The following table contains calculated values of the minimum direct gap, electron affinity and ionisation energy for 13 films that contain antimony. The calculations were carried out in VASP with HSE06. All calculations were performed on structures previously relaxed with r2SCAN.

| crystal | crystal structure | film | minimum direct gap (eV) | electron affinity (eV) | ionisation energy (eV) |
|---|---|---|---|---|---|
| Sr2Ca2BiSbO(100) | I4mm | 4.8 Å | 0.98 | 2.28 | 3.26 |
| Ge2Sb2Te5(010) | Cm | 12.0 Å | 0.89 | 3.97 | 4.78 |
| GaIn2Sb3(010) | Imm2 | 13.5 Å | 0.98 | 3.88 | 4.80 |
| BeSnSb2(110) | I-42d | 14.9 Å | 0.78 | 4.40 | 4.85 |
| CdSb(010) | Pbca | 8.3 Å | 1.43 | 3.63 | 4.85 |
| GaSb(110) | zinc blende | 10.8 Å | 1.47 | 3.74 | 4.88 |
| Al2Ga3Sb4As(100) | Imm2 | 6.4 Å | 0.93 | 4.56 | 5.13 |
| Al3Ga2Sb4P(11-20) | R3m | 8.5 Å | 1.82 | 3.86 | 5.25 |
| AlIn2Sb3(100) | I-4m2 | 4.5 Å | 1.72 | 3.55 | 5.26 |
| CaMg2Sb2(10-11) | P-3m1 | 14.2 Å | 1.69 | 3.74 | 5.28 |
| Al2Ga3Sb5(100) | Imm2 | 4.3 Å | 1.96 | 3.60 | 5.40 |
| Ga2InSbAs2(100) | Imm2 | 4.2 Å | 2.09 | 3.44 | 5.44 |
| Al4Sb2AsP(010) | Cm | 4.1 Å | 2.60 | 3.44 | 5.96 |

The smallest electron affinity is obtained for Sr2Ca2BiSbO(100), with 2.28 eV, and the largest for Al2Ga3Sb4As(100), with 4.56 eV. Crystals with a larger minimum direct gap mostly have a smaller electron affinity. An exception is found in Al3Ga2Sb4P(11-20) and Sr2Ca2BiSbO(100): Al3Ga2Sb4P(11-20) has the larger minimum direct gap of the two (1.82 eV against 0.98 eV), yet its electron affinity is larger than that of Sr2Ca2BiSbO(100) (3.86 eV against 2.28 eV).